### Calculated maximum gap near the Fermi level and maximum atomic spin moment of point defects in crystals that contain indium

Using VASP 6.6.1, we computed the maximum gap near the Fermi level and maximum atomic spin moment of 7 point defects in crystals that contain indium at the PBE0 level. The results are listed in the table. The crystal structures used in these calculations had been relaxed beforehand with r2SCAN.

```json
[
  {"crystal": "AlIn2N3", "crystal structure": "P3m1", "defect": "In vacancy (site 2 of 2), cell of 23 atoms", "max. gap near the Fermi level (eV)": 2.001, "max. spin moment of an atom (μB)": 0.59},
  {"crystal": "InAlN2", "crystal structure": "R3m", "defect": "C-doped, cell of 28 atoms", "max. gap near the Fermi level (eV)": 1.143, "max. spin moment of an atom (μB)": 0.27},
  {"crystal": "Sc4InN5", "crystal structure": "R-3m", "defect": "Sc vacancy (site 2 of 2), cell of 29 atoms", "max. gap near the Fermi level (eV)": 1.126, "max. spin moment of an atom (μB)": 0.26},
  {"crystal": "Al4GaInAs6", "crystal structure": "C222", "defect": "Sn-doped, cell of 24 atoms", "max. gap near the Fermi level (eV)": 0.841, "max. spin moment of an atom (μB)": 0.35},
  {"crystal": "GaInN2", "crystal structure": "I-42d", "defect": "Ga vacancy, cell of 31 atoms", "max. gap near the Fermi level (eV)": 0.818, "max. spin moment of an atom (μB)": 0.50},
  {"crystal": "In3SbAs2", "crystal structure": "I-4m2", "defect": "Sn-doped, cell of 30 atoms", "max. gap near the Fermi level (eV)": 0.574, "max. spin moment of an atom (μB)": 0.12},
  {"crystal": "AlGaIn3As5", "crystal structure": "R3m", "defect": "As vacancy (next to 1 Al and 3 In), cell of 29 atoms", "max. gap near the Fermi level (eV)": 0.202, "max. spin moment of an atom (μB)": 0.09}
]
```

Of all entries, the maximum gap near the Fermi level is largest for the In vacancy in AlIn2N3, at 2.001 eV, and smallest for the As vacancy in AlGaIn3As5, at 0.202 eV. The maximum atomic spin moment and the maximum gap near the Fermi level are positively correlated: where the maximum atomic spin moment is larger, the maximum gap near the Fermi level is usually larger too. Comparing the Ga vacancy in GaInN2 and C-doped InAlN2 shows a deviation from this behaviour, since the Ga vacancy in GaInN2 combines a larger maximum atomic spin moment (0.50 μB against 0.27 μB) with a maximum gap near the Fermi level that is smaller (0.818 eV against 1.143 eV).